**Young's modulus and elastic constant C13 of crystals of space group P-3m1 that contain oxygen**

Values of Young's modulus and elastic constant C13 for 8 crystals of space group P-3m1 that contain oxygen. They were calculated in SevenNet with SevenNet-l3i5. Mean atomic mass comes from the formula alone, not from the calculations.

```
crystal     Young's modulus (GPa)  mean atomic mass (u)  C13 (GPa)
Na3Ta2NbO9                    255                    45     143.22
ZrTi2Pb3O9                    171                    64      60.59
AlGaCu2O4                     170                    36     106.01
AlGaHg2O4                     103                    70      51.58
Rb3Ta2NbO9                    280                    57     117.12
ScGa3Cu4O8                    137                    40     109.70
AlGaAu2O4                     155                    69     112.55
YIn2BiO6                      130                    62      97.24
```

A higher elastic constant C13 mostly goes with a higher Young's modulus in this table. ScGa3Cu4O8 goes against this: its elastic constant C13 is higher than that of ZrTi2Pb3O9 (109.70 GPa against 60.59 GPa), yet its Young's modulus is lower (137 GPa against 171 GPa). The highest elastic constant C13 is that of Na3Ta2NbO9, at 143.22 GPa. The lowest elastic constant C13 is that of AlGaHg2O4, at 51.58 GPa.